The following table presents the band gap, electron affinity, surface energy and ionisation energy of 14 films that contain sulfur, as calculated with PBE using Quantum ESPRESSO.

| crystal | crystal structure | film | band gap (eV) | electron affinity (eV) | surface energy (J/m²) | ionisation energy (eV) |
|---|---|---|---|---|---|---|
| KBiS2(11-20) | R-3m | 6.2 Å | 0.91 | 3.367 | 0.51 | 4.273 |
| SnS(010) | Pnma | 10.1 Å | 0.94 | 4.172 | 0.38 | 5.110 |
| Na2Bi2TeS3(010) | Cm | 10.4 Å | 0.94 | 3.773 | 0.43 | 4.718 |
| BaS2(100) | Cmmm | 8.6 Å | 0.98 | 2.422 | 0.71 | 3.397 |
| CuInS2(11-20) | P3m1 | 3.9 Å | 1.05 | 4.088 | 0.24 | 5.140 |
| ZnHgSeS(11-20) | R3m | 8.3 Å | 1.14 | 4.603 | 0.21 | 5.746 |
| CdHg4S5(100) | I-4m2 | 4.2 Å | 1.30 | 4.381 | 0.15 | 5.682 |
| SbAsTe2S(010) | C2/m | 4.0 Å | 1.34 | 3.797 | 0.07 | 5.140 |
| Cd5Se4S(11-20) | R3m | 8.7 Å | 1.40 | 4.396 | 0.27 | 5.795 |
| MgZnSeS(11-20) | P3m1 | 16.1 Å | 2.18 | 3.812 | 0.29 | 5.992 |
| Zn2CdSe2S(010) | Cm | 4.1 Å | 2.27 | 3.619 | 0.23 | 5.886 |
| Zn4SeS3(010) | Cm | 5.9 Å | 2.28 | 3.661 | 0.41 | 5.942 |
| ZnS(10-10) | wurtzite | 6.7 Å | 2.36 | 3.671 | 0.35 | 6.034 |
| MgS(001) | rock salt | 10.4 Å | 2.91 | 2.691 | 0.39 | 5.605 |

Crystals with a larger band gap generally have a higher ionisation energy as well, although the relation is not strict. A counterexample is provided by MgS(001) and MgZnSeS(11-20). With a band gap of 2.91 eV, MgS(001) exceeds the 2.18 eV of MgZnSeS(11-20) in this respect, yet its ionisation energy is lower: 5.605 eV, as opposed to 5.992 eV for MgZnSeS(11-20). Another exception concerns SbAsTe2S(010), whose band gap of 1.34 eV is larger than the 1.14 eV of ZnHgSeS(11-20), while its ionisation energy of 5.140 eV is nonetheless lower than the 5.746 eV of ZnHgSeS(11-20). Of all the entries, MgS(001) shows the largest band gap (2.91 eV), while KBiS2(11-20) shows the smallest band gap (0.91 eV).